Below are the change in volume per atom, distance to the site's neighbours and density of states near the Fermi level of 10 point defects in crystals that contain rhenium, all calculated with PBE+D3(BJ) in GPAW.

| crystal | crystal structure | defect | change in volume (%) | mean distance to neighbours (Å) | DOS within 0.4 eV of the Fermi level (states/eV per atom) |
|---|---|---|---|---|---|
| ReMo2S6 | Cm | 16.7% P | 0.03 | 2.430 | 0.028 |
| ReWSeS3 | P3m1 | 16.7% P | -0.50 | 2.434 | 0.247 |
| ReWMo2S8 | Pmm2 | 6.25% P | -1.58 | 2.437 | 0.262 |
| ReW2MoS8 | Pmm2 | Ta-doped, cell of 24 atoms | 0.88 | 2.438 | 0.131 |
| ReMo3S8 | Pmm2 | 12.5% Cl | 0.84 | 2.534 | 0.440 |
| ReMoTeS3 | P3m1 | Se-doped, cell of 24 atoms | -0.46 | 2.560 | 0.249 |
| ReMoSeS3 | Pm | 16.7% Cl | 2.46 | 2.725 | 0.400 |
| ReMoSn2S8 | Pmm2 | Bi-doped, cell of 24 atoms | 1.20 | 2.734 | 0.364 |
| VReS4 | P-6m2 | 25% Sb | 9.38 | 2.784 | 0.415 |
| ReMo3Se4S4 | Pm | 25% Br | 4.73 | 2.855 | 0.206 |

VReS4 with 25% Sb has the largest change in volume per atom in the table, at 9.38 %, and ReWMo2S8 with 6.25% P the smallest, at -1.58 %. On the whole, the distance to the site's neighbours rises with the change in volume per atom in this table. ReMo2S6 with 16.7% P doesn't follow this. Its change in volume per atom is larger than that of ReWMo2S8 with 6.25% P (0.03 % against -1.58 %), yet its distance to the site's neighbours, 2.430 Å, is smaller than the 2.437 Å of ReWMo2S8 with 6.25% P.